## Distance to the site's neighbours and substitution energy, nitrogen-doped crystals

Distance to the site's neighbours and substitution energy of 14 nitrogen-doped crystals, from SevenNet-l3i5 calculations in SevenNet.

| crystal | crystal structure | defect | mean distance to neighbours (Å) | substitution energy (eV) |
|---|---|---|---|---|
| Ba2ZrTiO6 | P4mm | N-doped, cell of 40 atoms | 1.83 | 5.032 |
| La2O3 | P-3m1 | N-doped, +1% biaxial strain in the (0001) plane, cell of 30 atoms | 2.77 | 5.025 |
| IrRuO4 | Cmmm | N-doped, −1.5% biaxial strain in the (100) plane, cell of 24 atoms | 1.95 | 2.503 |
| TiCrC2 | R-3m | N-doped, cell of 28 atoms | 2.10 | −1.546 |
| Si3SnC4 | P3m1 | N-doped, cell of 32 atoms | 2.05 | −1.753 |
| Cu2O | Pn-3m | N-doped, cell of 24 atoms | 1.81 | 2.751 |
| ZnS | wurtzite | N-doped, cell of 36 atoms | 1.96 | 2.804 |
| TiO2 | P3_121 | N-doped, cell of 27 atoms | 1.83 | 4.805 |
| In2O3 | Ia-3 | N-doped, cell of 40 atoms | 2.17 | 4.096 |
| ZrC | P6_3/mmc | N-doped, cell of 32 atoms | 2.30 | −2.551 |
| WMoB4 | R3m | N-doped, cell of 24 atoms | 1.78 | 2.223 |
| Mg4ZnO5 | R-3m | N-doped, cell of 40 atoms | 2.11 | 4.445 |
| GeSnO4 | Cmmm | N-doped, cell of 24 atoms | 2.00 | 4.583 |
| MgTa2O6 | Pmn2_1 | N-doped, cell of 36 atoms | 1.91 | 4.917 |

Distance to the site's neighbours and substitution energy show no clear relation in this table. Mean substitution energy: −1.950 eV for the 3 crystals that contain carbon, 3.926 eV for the rest. Similar distance to the site's neighbours, different substitution energy: N-doped TiCrC2 has 2.10 Å and −1.546 eV, N-doped Mg4ZnO5 has 2.11 Å and 4.445 eV. Defect energies are for neutral defects, with atoms exchanged with the pure elements.